This table gives the volume per atom and density of 13 crystals of space group P2_1/m that contain silicon as calculated with MACE-MPA-0 in MACE 0.3.16. The column of mean atomic mass comes from the formula, not from the calculations.

```
crystal     volume per atom (Å³)  density (g/cm³)  mean atomic mass (u)
NiPt3Si4                   14.45             10.9                  94.5
PdPtSiGe                   15.78             10.6                 100.6
Ru2SiGe                    14.41              8.7                  75.7
Zr2NiPtSi2                 15.89              8.6                  82.1
Pd2SiGe                    15.54              8.4                  78.4
PdRuSi2                    14.20              7.7                  65.9
Co2SiGe                    12.38              7.3                  54.6
HfSiO4                     10.86              6.9                  45.1
TiVCo2Si2                  12.62              6.0                  45.5
SiSn2Pb                    33.04              5.9                 118.2
HfSi2N4                    12.30              5.6                  41.5
Si2CN4                      9.19              3.2                  17.7
Si2GeP4                    21.91              2.7                  36.1
```

Crystals with a higher mean atomic mass tend to have a larger volume per atom as well. Compare Ru2SiGe with Si2GeP4: although Ru2SiGe has the higher mean atomic mass, 75.7 u as opposed to 36.1 u, its volume per atom (14.41 Å³) is smaller than that of Si2GeP4 (21.91 Å³). In the volume per atom column, the top value is found for SiSn2Pb and the bottom value for Si2CN4, 33.04 Å³ and 9.19 Å³ respectively.